# Values of formation energy, degree of spin polarisation near the Fermi level and density of states near the Fermi level for crystals that contain strontium

Here 10 crystals that contain strontium are listed with formation energy, degree of spin polarisation near the Fermi level and density of states near the Fermi level. These values were calculated in Quantum ESPRESSO 7.5 with PBEsol. The column of mean atomic mass needs no calculation. The formula fixes it.

\begin{tabular}{lrrrr}
\hline
crystal & formation energy (eV/atom) & degree of spin polarisation (\%) & DOS within 0.2 eV of the Fermi level (states/eV per atom) & mean atomic mass (u) \\
\hline
SrFePt (Imma) & -0.25 & 55.29 & 0.8 & 112.8 \\
SrCaCo4As4 (C2/m) & -0.60 & 17.30 & 0.6 & 66.3 \\
Sr2MnAlO6 (P4/mmm) & -2.57 & 66.41 & 0.6 & 35.3 \\
SrCaScIrO6 (F-43m) & -2.44 & 1.86 & 0.5 & 46.1 \\
Sr2LiRuO6 (I4/m) & -2.00 & 21.33 & 0.5 & 37.9 \\
Sr2RuSnO6 (C2/m) & -2.06 & 99.43 & 0.5 & 49.1 \\
Sr2CrCuO4 (P4/mmm) & -2.00 & 65.19 & 0.4 & 44.3 \\
Sr2RuPbO6 (P4/mmm) & -1.73 & 73.94 & 0.3 & 58.0 \\
Sr2NbRuO6 (P4/mmm) & -2.51 & 2.91 & 0.3 & 46.5 \\
Sr2VMnO6 (P4/mmm) & -2.65 & 24.64 & 0.2 & 37.7 \\
\hline
\end{tabular}

In this table the degree of spin polarisation near the Fermi level and the formation energy show no clear relation. The degree of spin polarisation near the Fermi level ranges from 1.86 % for SrCaScIrO6 to 99.43 % for Sr2RuSnO6.

Whether these crystals can all be made is not shown by such calculations. Some are purely hypothetical.